The table below lists the calculated surface energy, ionisation energy and electron affinity of 7 films with (11-20) faces that contain sulfur. All values were obtained with PBEsol+D3(BJ) in SIESTA 5.4.2.

| crystal | crystal structure | film | surface energy (J/m²) | ionisation energy (eV) | electron affinity (eV) |
|---|---|---|---|---|---|
| KBiS2(11-20) | R-3m | 4.2 Å | 0.56 | 4.3 | 2.0 |
| Zn3Cd2S5(11-20) | R3m | 3.9 Å | 0.65 | 6.3 | 3.4 |
| Cd2HgS3(11-20) | P3m1 | 8.3 Å | 0.65 | 5.8 | 4.2 |
| CdZnS2(11-20) | P3m1 | 7.9 Å | 0.66 | 6.3 | 3.9 |
| CdS(11-20) | wurtzite | 8.3 Å | 0.66 | 6.1 | 4.0 |
| MgHgS2(11-20) | R3m | 8.1 Å | 0.69 | 6.2 | 4.3 |
| In2S3(11-20) | R-3c | 9.9 Å | 0.87 | 6.1 | 5.5 |

There is a broad tendency for the surface energy to be higher in crystals whose electron affinity is larger. The trend does not hold for Cd2HgS3(11-20) and CdZnS2(11-20). Although the electron affinity of Cd2HgS3(11-20), 4.2 eV, is larger than that of CdZnS2(11-20), 3.9 eV, its surface energy is lower, at 0.65 J/m² against 0.66 J/m².